We calculated the gap between filled and empty levels and maximum atomic spin moment of 6 point defects in crystals that contain titanium with TPSS in VASP. The table collects the results. Prior to these calculations, the structures were relaxed with r2SCAN.

```
crystal     crystal structure                            defect  gap between filled and empty levels (eV)  max. spin moment of an atom (μB)
TiO2                 P4_2/mnm      Ti vacancy, cell of 23 atoms                                      0.37                             0.834
Ba3Ti2SnO9               Cmm2                           5.56% N                                      0.71                             0.547
ZrTi2Pb3O9                 Pm                           5.56% N                                      0.11                             0.476
HfTiO4                     Pc  H interstitial, cell of 25 atoms                                      0.36                             0.466
SrCaTi2O6               I-42m      Ti vacancy, cell of 39 atoms                                      0.00                             0.375
TiSiC2                    R3m        As-doped, cell of 48 atoms                                      0.00                             0.127
```

In general, the gap between filled and empty levels is larger for crystals whose maximum atomic spin moment is larger. The Ti vacancy in TiO2 runs against this tendency: its maximum atomic spin moment is larger than that of Ba3Ti2SnO9 with 5.56% N (0.834 μB vs. 0.547 μB), but its gap between filled and empty levels is smaller (0.37 eV vs. 0.71 eV).